Calculations with MACE-MPA-0 in MACE 0.3.16 provided the formation energy, Young's modulus and bulk modulus of 6 crystals that contain boron, which are summarized in the table below.

| crystal | structure | formation energy (eV/atom) | Young's modulus (GPa) | bulk modulus (GPa) |
|---|---|---|---|---|
| Mn3W3B4 | Amm2 | −0.424 | 398.09 | 273.5 |
| MnFe3Ni2B6 | Amm2 | −0.328 | 349.57 | 218.1 |
| Co21Ni2B6 | Fm-3m | −0.132 | 254.73 | 228.3 |
| LaDyRu6BC3 | P-6m2 | −0.149 | 242.74 | 234.5 |
| AlGaBP3 | Imm2 | −0.271 | 109.70 | 87.5 |
| ScBP2 | Cm | −0.547 | 90.94 | 75.5 |

When the crystals are compared pairwise, the one with the higher Young's modulus mostly has the higher bulk modulus too. Against this trend, MnFe3Ni2B6 has a higher Young's modulus than LaDyRu6BC3 (349.57 GPa versus 242.74 GPa), and still the bulk modulus of MnFe3Ni2B6 is lower: 218.1 GPa against 234.5 GPa. At the upper end of the Young's modulus column stands Mn3W3B4 with 398.09 GPa. At the lower end stands ScBP2 with 90.94 GPa.